# Comparing crystals of space group R3m that contain oxygen by net spin moments per atom

The following table holds results for 11 crystals of space group R3m that contain oxygen, namely their net spin moments per atom. These were computed with PBEsol in Quantum ESPRESSO 7.5. No calculation is involved in the mean atomic mass, which is obtained from the formula.

```
crystal     mean atomic mass (u)  net moment per atom (μB)
Fe3PO7                      28.2                       1.4
FeAsO3                      35.8                       1.0
LiMn3Fe2O8                  29.4                       0.9
Li2Mn3CuO8                  26.4                       0.6
ScFeSb2O6                   44.0                       0.5
AlFeAs2O6                   32.9                       0.5
AlInCu3O6                   38.9                       0.2
Na2Ta3MnO8                  55.1                       0.2
Ti2O3                       28.7                       0.1
ZrHf2V2O10                  47.3                       0.1
MnFeP2O6                    26.9                       0.1
```

For Fe3PO7 the mean atomic mass is 28.2 u, and for Ti2O3 it is 28.7 u, which is almost the same. The net spin moment per atom, on the other hand, is 1.4 μB for Fe3PO7 and 0.1 μB for Ti2O3. In this table, the mean atomic mass and the net spin moment per atom show no clear relation to each other. The 6 crystals that contain iron have a mean net spin moment per atom of 0.7 μB, against 0.2 μB for the rest.

Calculations of this kind do not show whether all of these crystals can be made, and some of them exist only on paper.